## Maximum zone-centre phonon frequency without LO shift and effective hole mass across a set of crystals that contain oxygen

Here we collect 8 crystals that contain oxygen and list their maximum zone-centre phonon frequency without LO shift and effective hole mass. All values were calculated with r2SCAN+D3(BJ), using the unnamed plane-wave code.

| crystal | max. phonon at Γ, no LO shift (cm⁻¹) | hole mass (mₑ) |
|---|---|---|
| CeTeO (half-Heusler) | 188 | 1.3 |
| CeSeO (half-Heusler) | 231 | 1.2 |
| CeSO (half-Heusler) | 328 | 1.2 |
| ScBiS2O (P4/nmm) | 546 | 0.2 |
| LaLuO3 (P-6m2) | 638 | 1.8 |
| PaYO4 (I4_1/amd) | 669 | 1.1 |
| LiScO2 (R-3m) | 832 | 1.2 |
| Si3CO8 (C2/m) | 1005 | 1.5 |

The effective hole mass runs from 0.2 mₑ for ScBiS2O up to 1.8 mₑ for LaLuO3. For this set of crystals, maximum zone-centre phonon frequency without LO shift and effective hole mass appear to be unrelated.